**Electron affinity, ionisation energy and minimum direct gap of films that contain nitrogen from calculation**

The table below lists 10 films that contain nitrogen together with their electron affinity, ionisation energy and minimum direct gap, all of which were calculated with PBE in GPAW 26.7.0. It should be kept in mind that the geometries come from a prior relaxation with r2SCAN.

| crystal | crystal structure | film | electron affinity (eV) | ionisation energy (eV) | minimum direct gap (eV) |
|---|---|---|---|---|---|
| NaCNO(11-20) | R3m | 6.9 Å | 1.5 | 6.20 | 4.74 |
| ScN(110) | zinc blende | 5.1 Å | 2.3 | 3.42 | 1.48 |
| AlN(110) | zinc blende | 20.1 Å | 2.9 | 5.60 | 2.80 |
| NaNO2(110) | Imm2 | 9.1 Å | 3.1 | 5.64 | 2.54 |
| Al3AsPN(11-20) | P3m1 | 7.3 Å | 3.8 | 5.15 | 1.31 |
| GaN(110) | zinc blende | 8.0 Å | 4.1 | 5.69 | 1.73 |
| Sn3N4(0001) | P6_3/m | 3.4 Å | 4.5 | 5.87 | 1.51 |
| TaNO(001) | P2_1/c | 10.3 Å | 5.1 | 6.95 | 1.82 |
| SiGeSnN4(010) | P2_1/m | 7.9 Å | 5.3 | 5.49 | 0.22 |
| BN(110) | zinc blende | 3.8 Å | 5.6 | 6.05 | 0.65 |

- NaCNO(11-20) stands out with a minimum direct gap of 4.74 eV, the largest in the table, while the minimum direct gap of SiGeSnN4(010), at 0.22 eV, is the smallest.
- On the whole, the electron affinity and the minimum direct gap move in opposite directions: where the electron affinity is larger, the minimum direct gap is mostly smaller, with some exceptions.
- TaNO(001) and ScN(110) run against this tendency. TaNO(001) has the larger electron affinity (5.1 eV against 2.3 eV), while its minimum direct gap of 1.82 eV is larger than the 1.48 eV of ScN(110).
- A mean minimum direct gap of 3.03 eV is found for the 3 crystals that contain oxygen, against 1.39 eV for all the rest.